Crystals with the zinc-blende structure: calculated lattice parameter a and band gap

We report the lattice parameter a and band gap of 10 crystals with the zinc-blende structure, calculated at the LDA level with VASP. Mean atomic masses are taken from the chemical formulas rather than from the calculations.

| crystal | a (Å) | mean atomic mass (u) | band gap (eV) |
|---|---|---|---|
| BN | 3.583 | 12.41 | 4.4 |
| TiB | 4.855 | 29.34 | 0.0 |
| ZnS | 5.302 | 48.72 | 2.2 |
| BeTe | 5.562 | 68.31 | 1.8 |
| AlAs | 5.633 | 50.95 | 1.3 |
| AgI | 6.348 | 117.39 | 1.1 |
| CdTe | 6.421 | 120.00 | 0.7 |
| HgTe | 6.448 | 164.09 | 0.0 |
| InSb | 6.458 | 118.29 | 0.0 |
| SnSe | 6.587 | 98.84 | 0.0 |

Crystals with a larger band gap tend to have a smaller lattice parameter a. Compare AgI and TiB: the band gap is larger for AgI (1.1 eV against 0.0 eV), while the lattice parameter a of AgI is larger (6.348 Å against 4.855 Å). Band gaps calculated with LDA are usually smaller than measured ones.